Computed volume per atom and density for crystals that contain nitrogen

PBE calculations performed in VASP 6.6.1 provide the volume per atom and density of the 12 crystals that contain nitrogen collected here. The mean atomic mass is not a result of the calculations but follows directly from the chemical formula.

\begin{tabular}{lrrrr}
\hline
crystal & structure & mean atomic mass (u) & volume per atom (Å³) & density (g/cm³) \\
\hline
Hf4CN & P-42\_1m & 123 & 15.93 & 12.9 \\
Hf2NbC2N & P3m1 & 81 & 11.89 & 11.4 \\
Hf3Nb3CN5 & P3m1 & 75 & 11.34 & 10.9 \\
Mn6ZnHgCN & P4mm & 62 & 12.27 & 8.4 \\
Ti6AlTlN2 & Fm-3m & 55 & 14.53 & 6.2 \\
Sc2Ga2P3N & I4/mmm & 42 & 16.64 & 4.2 \\
Zr3Ti4N7 & R3m & 40 & 10.70 & 6.2 \\
YSc4Ga2InN8 & C222 & 40 & 11.84 & 5.6 \\
Y2ScAlN4 & Cm & 38 & 12.69 & 5.0 \\
Ti4CN & P2/c & 36 & 13.07 & 4.6 \\
ScAlN2 & P-3m1 & 25 & 10.00 & 4.1 \\
Al2GaBN4 & Pmm2 & 24 & 9.64 & 4.1 \\
\hline
\end{tabular}

A higher mean atomic mass is, for most entries, accompanied by a higher density. Sc2Ga2P3N and Y2ScAlN4 run counter to this tendency. With 42 u, Sc2Ga2P3N has a higher mean atomic mass than Y2ScAlN4 with 38 u, but a lower density: 4.2 g/cm³ compared with 5.0 g/cm³. Although the atoms of Sc2Ga2P3N are heavier, it is the less dense of the two, because they take up more room: a volume per atom of 16.64 Å³ against 12.69 Å³ for Y2ScAlN4. Since density is the mean atomic mass divided by the volume per atom, this accounts for the difference entirely. The mean density is 11.7 g/cm³ for the 3 crystals that contain hafnium and 5.4 g/cm³ for all other crystals in the table.